Crystals of space group Cmmm that contain oxygen: band gaps

Below are band gaps of 8 crystals of space group Cmmm that contain oxygen. None of the values is measured. They were computed in SIESTA 5.4.2 with optB88-vdW. Structure relaxation used a different method: PBE. Unlike the other columns, the mean atomic mass is taken from the formula.

| crystal | band gap (eV) | mean atomic mass (u) |
|---|---|---|
| BiPSe2O2 | 0.00 | 72 |
| Zr2NbSiO8 | 0.00 | 36 |
| TaBiSe2O2 | 0.00 | 97 |
| TiVO4 | 0.00 | 27 |
| Si2GeSnO8 | 2.02 | 31 |
| Ta2O5 | 2.04 | 63 |
| MgNb2O6 | 2.13 | 34 |
| Zr2HfSiO8 | 2.41 | 43 |

Knowing the mean atomic mass of a crystal here says little about its band gap.